The table holds 8 vanadium-doped crystals with their substitution energy, density of states near the Fermi level and maximum atomic spin moment, all calculated with r2SCAN using VASP 6.6.1.

```
crystal     crystal structure                            defect  substitution energy (eV)  DOS within 0.4 eV of the Fermi level (states/eV per atom)  max. spin moment of an atom (μB)
NbSi3C4                  P3m1         V-doped, cell of 32 atoms                    -0.567                                                      0.194                              0.71
MnB2                   P6/mmm         V-doped, cell of 24 atoms                    -0.798                                                      0.229                              3.10
MgCr5Se8                F-43m         V-doped, cell of 28 atoms                    -0.404                                                      0.250                              3.87
Cr3Se4                    P-1         V-doped, cell of 28 atoms                    -0.703                                                      0.278                              3.55
ZrHf3Ti2N6               C2/m         V-doped, cell of 24 atoms                     1.152                                                      0.337                              1.96
Au                        fcc         V-doped, cell of 27 atoms                    -0.116                                                      0.388                              2.67
TaSe2                       –  V-doped, sheet, cell of 36 atoms                    -0.321                                                      0.436                              2.05
Zr4Ti4N5                P-4m2         V-doped, cell of 26 atoms                     0.710                                                      0.511                              1.94
```

The density of states near the Fermi level runs from 0.194 states/eV per atom for V-doped NbSi3C4 up to 0.511 states/eV per atom for V-doped Zr4Ti4N5. As a rough rule, a higher density of states near the Fermi level comes with a higher substitution energy in these crystals. Compare V-doped TaSe2 and V-doped ZrHf3Ti2N6. The density of states near the Fermi level of V-doped TaSe2 is higher (0.436 states/eV per atom against 0.337 states/eV per atom), and still its substitution energy is lower (-0.321 eV against 1.152 eV). All defects are neutral, and the energies are for atoms exchanged with the pure elements.